## Crystals that contain aluminium: c-axis phonon-limited resistivity at 300 K and Drude plasma energy

This entry holds the c-axis phonon-limited resistivity at 300 K and Drude plasma energy of 10 crystals that contain aluminium, as calculated with r2SCAN in the unnamed code.

| crystal | structure | c-axis phonon-limited resistivity at 300 K (μΩ cm) | Drude plasma energy (eV) |
|---|---|---|---|
| BaAlSi | P-6m2 | 221 | 3.4 |
| TaAl3Ru2 | P4mm | 124 | 2.9 |
| TiAl | WC type | 68 | 4.8 |
| LaAlGa | P-6m2 | 66 | 3.8 |
| Al3Ru2 | I4/mmm | 21 | 4.4 |
| Al5W | R32 | 18 | 4.4 |
| Al3NiRh2 | P4/mmm | 12 | 5.0 |
| Al3PtRu2 | P4/mmm | 9 | 5.6 |
| TiAlRu2 | P4/mmm | 8 | 5.1 |
| Al3NiCu2 | P-3m1 | 7 | 6.7 |

The c-axis phonon-limited resistivity at 300 K is highest for BaAlSi, with 221 μΩ cm, and lowest for Al3NiCu2, with 7 μΩ cm. There is a tendency for the c-axis phonon-limited resistivity at 300 K to go down as the Drude plasma energy goes up, with some exceptions. For TiAl and Al3Ru2 the order is different: TiAl has the higher Drude plasma energy (4.8 eV versus 4.4 eV), while its c-axis phonon-limited resistivity at 300 K (68 μΩ cm) is higher than that of Al3Ru2 (21 μΩ cm).